**Computed ionisation energy, minimum direct gap and electron affinity for films with (100) faces that contain oxygen**

The table collects HSE06 results from VASP 6.6.1 for the ionisation energy, minimum direct gap and electron affinity of 15 films with (100) faces that contain oxygen. All crystal structures are relaxed beforehand with PBEsol.

| crystal | crystal structure | film | ionisation energy (eV) | minimum direct gap (eV) | electron affinity (eV) |
|---|---|---|---|---|---|
| HfO2(100) | – | 7 Å, O at the surface | 6.8 | 5.3 | 1.6 |
| Ca4P2O(100) | I4/mmm | 8.9 Å | 3.2 | 1.3 | 1.9 |
| ZrO2(100) | P4_2/nmc | 3.6 Å | 7.1 | 5.2 | 2.0 |
| BaBiBrO2(100) | I4mm | 4.1 Å | 6.3 | 3.9 | 2.5 |
| Y2TeO2(100) | I4/mmm | 3.9 Å | 5.0 | 2.0 | 2.9 |
| ZrGeO4(100) | I-4m2 | 5.7 Å | 7.5 | 4.4 | 3.2 |
| ZrTiO4(100) | I-4m2 | 5.8 Å | 7.7 | 4.5 | 3.4 |
| LaTaSi2O8(100) | I-4m2 | 6.9 Å | 8.3 | 4.8 | 3.6 |
| GaInO3(100) | C2/m | 12.7 Å | 7.8 | 3.5 | 4.3 |
| Mg3ZnSnO5(100) | – | 9 Å, Sn at the surface | 6.2 | 2.2 | 4.4 |
| MgGeO3(100) | C2/m | 12.4 Å | 9.2 | 4.8 | 4.5 |
| SiGeO4(100) | Cmmm | 12.1 Å | 9.3 | 4.7 | 4.6 |
| GeO2(100) | P4_32_12 | 10.0 Å | 9.7 | 5.0 | 4.7 |
| TiGeO4(100) | Cmmm | 9.6 Å | 8.6 | 2.7 | 5.9 |
| GeSnO4(100) | Cmmm | 12.9 Å | 9.1 | 2.3 | 6.9 |

The largest electron affinity belongs to GeSnO4(100), with 6.9 eV. At the other end, the electron affinity of HfO2(100) is smallest, with 1.6 eV. The ionisation energy and the electron affinity follow a common tendency, with a higher ionisation energy generally going with a larger electron affinity. The tendency does not hold for ZrGeO4(100) and Mg3ZnSnO5(100). With an ionisation energy of 7.5 eV, ZrGeO4(100) exceeds Mg3ZnSnO5(100) (6.2 eV) in this respect, but its electron affinity of 3.2 eV is smaller than that of Mg3ZnSnO5(100), which is 4.4 eV. HfO2(100) also departs from the trend. It has the higher ionisation energy (6.8 eV against 5.0 eV for Y2TeO2(100)), yet its electron affinity is smaller (1.6 eV against 2.9 eV). Averaged over the 6 crystals that contain germanium, the electron affinity is 5.0 eV, compared with 3.0 eV for the rest. The electron affinity separates MgGeO3(100) (4.5 eV) clearly from GeSnO4(100) (6.9 eV), even though their values of ionisation energy are nearly equal at 9.2 eV and 9.1 eV.